**Effective hole mass and elastic constant C11 of crystals of two elements**

I calculated the effective hole mass and elastic constant C11 of 12 crystals of two elements with PBEsol, using VASP 6.6.1, and collect the results in the table below. I obtained the mean atomic mass from the chemical formula alone, not from the calculations.

| crystal | structure | hole mass (mₑ) | C11 (GPa) | mean atomic mass (u) |
|---|---|---|---|---|
| AlAs | Pa-3 | 0.11 | 125 | 51 |
| CdS | zinc blende | 0.27 | 74 | 72 |
| CdS | P6_3mc | 0.30 | 87 | 72 |
| MgSe | rock salt | 0.34 | 128 | 52 |
| Si9C | I-4 | 0.35 | 190 | 26 |
| CuBr | zinc blende | 0.37 | 64 | 72 |
| Cu2S | Pn-3m | 0.47 | 76 | 53 |
| B6Bi | R-3m | 0.47 | 346 | 39 |
| SiC | P-6m2 | 0.55 | 475 | 20 |
| LiI | rock salt | 0.76 | 43 | 67 |
| PbCl2 | fluorite | 1.32 | 74 | 93 |
| TiO2 | rutile | 2.88 | 275 | 27 |

The mean atomic mass and the elastic constant C11 broadly run against each other in this table. A higher mean atomic mass usually comes with a lower elastic constant C11. I find a departure from this tendency in PbCl2 and LiI. The mean atomic mass is 93 u for PbCl2 and 67 u for LiI, so it is higher for PbCl2, yet the elastic constant C11 of PbCl2, 74 GPa, is higher than the 43 GPa of LiI.

A further exception is found for B6Bi and Si9C: B6Bi has the higher mean atomic mass (39 u against 26 u), yet its elastic constant C11 of 346 GPa is higher than the 190 GPa of Si9C. The calculated elastic constant C11 is lowest for LiI, with 43 GPa, and highest for SiC, with 475 GPa.